We calculated the band gaps of 20 crystals of two elements with HSE06@PBE in GPAW 26.7.0. The table reports the results. The structures used here come from an earlier relaxation with r2SCAN. Unlike the other columns, the mean atomic mass requires no calculation beyond the formula.

| crystal | structure | mean atomic mass (u) | band gap (eV) |
|---|---|---|---|
| ZnS | NiAs type | 48.7 | 1.345 |
| Li3Sb | P6_3/mmc | 35.6 | 0.989 |
| PdP2 | C2/c | 56.1 | 0.927 |
| SrSe2 | I4/mmm | 81.9 | 1.508 |
| CdP2 | P4_32_12 | 58.1 | 2.157 |
| InS | Pnnm | 73.4 | 2.137 |
| HfO2 | Pnma | 70.2 | 5.176 |
| InP | zinc blende | 72.9 | 1.248 |
| ZrO2 | Pca2_1 | 41.1 | 5.865 |
| AlAs | zinc blende | 51.0 | 2.093 |
| PbCl2 | Pnma | 92.7 | 4.761 |
| NaI | rock salt | 74.9 | 4.571 |
| PbCl2 | rutile | 92.7 | 3.862 |
| CdF2 | fluorite | 50.1 | 5.088 |
| Au2S | Pn-3m | 142.0 | 2.696 |
| PbS | P6_3mc | 119.6 | 0.831 |
| ZrS2 | Pnma | 51.8 | 1.331 |
| SiGe | C2/c | 50.4 | 1.060 |
| CaBr2 | rutile | 66.6 | 5.686 |
| HfO2 | P6_222 | 70.2 | 6.026 |

In these data, the band gap and the mean atomic mass appear unrelated. The 3 crystals that contain oxygen have a mean band gap of 5.689 eV. The others average 2.488 eV.